We tabulate the volume per atom and Fermi velocity for 11 crystals that contain carbon. Every entry was calculated. The method is PBEsol, and the program is GPAW.

| crystal | structure | volume per atom (Å³) | mean Fermi velocity (×10⁵ m/s) |
|---|---|---|---|
| WC | Cmcm | 10.96 | 7.13 |
| LiMoC2 | R-3m | 10.34 | 4.42 |
| HfTiC2 | R-3m | 11.15 | 5.74 |
| NbWSiC | Pmm2 | 13.38 | 4.04 |
| ZrTaC | R3m | 15.05 | 4.08 |
| VSiSnC | P3m1 | 17.27 | 2.37 |
| TiMoC2 | Pmm2 | 10.34 | 2.60 |
| Sb2CS | R3m | 20.01 | 7.75 |
| Nb2CN | Imm2 | 10.90 | 3.48 |
| TiRuCN | P3m1 | 9.74 | 2.94 |
| ZrVSiC | P4/mmm | 13.70 | 3.15 |

There is no clear trend of the Fermi velocity with the volume per atom in this table.

Some of these crystals exist only on paper. Whether all of them can be made is not shown by such calculations.